The table lists formation energy, mean nearest-neighbour distance and density for 11 crystals of three elements, calculated with PBEsol in the unnamed plane-wave code. Unlike the other columns, the mean atomic mass needs no calculation. The formula gives it.

| crystal | structure | formation energy (eV/atom) | mean nearest-neighbour distance (Å) | density (g/cm³) | mean atomic mass (u) |
|---|---|---|---|---|---|
| In4PN3 | P3m1 | 0.07 | 2.203 | 6.3 | 66.5 |
| Ga2SbP | Pm | -0.21 | 2.429 | 5.1 | 73.0 |
| LuScO3 | R-3c | -3.36 | 2.006 | 6.8 | 53.6 |
| CuPd2Sn | Pmmm | -0.37 | 2.728 | 10.9 | 98.8 |
| TaPt2Mo5 | P-4m2 | -0.19 | 2.557 | 14.1 | 131.4 |
| WMo7N8 | P3m1 | -0.58 | 2.132 | 10.2 | 60.5 |
| Ba3Sn2Te7 | I4/mmm | -0.85 | 3.014 | 5.9 | 128.6 |
| GeSnSe2 | P4/mmm | -0.31 | 2.885 | 6.0 | 87.3 |
| Sc3AlN4 | P-6m2 | -1.71 | 2.090 | 3.7 | 27.2 |
| In3P2N | P3m1 | 0.02 | 2.352 | 5.3 | 70.1 |
| MgNiSb | half-Heusler | -0.42 | 2.602 | 6.3 | 68.3 |

- There is a trend here. As the mean atomic mass goes up, the mean nearest-neighbour distance tends to go up too. Expect some exceptions.
- Here is a case that breaks the rule. TaPt2Mo5 has a mean atomic mass of 131.4 u, GeSnSe2 one of 87.3 u. So the mean atomic mass is higher for TaPt2Mo5. Its mean nearest-neighbour distance is 2.557 Å, though, and that is smaller than 2.885 Å for GeSnSe2.
- Ga2SbP and MgNiSb likewise go against the tendency. With 73.0 u, Ga2SbP has a higher mean atomic mass than MgNiSb, which has 68.3 u. But the mean nearest-neighbour distance of Ga2SbP is smaller: 2.429 Å, compared with 2.602 Å for MgNiSb.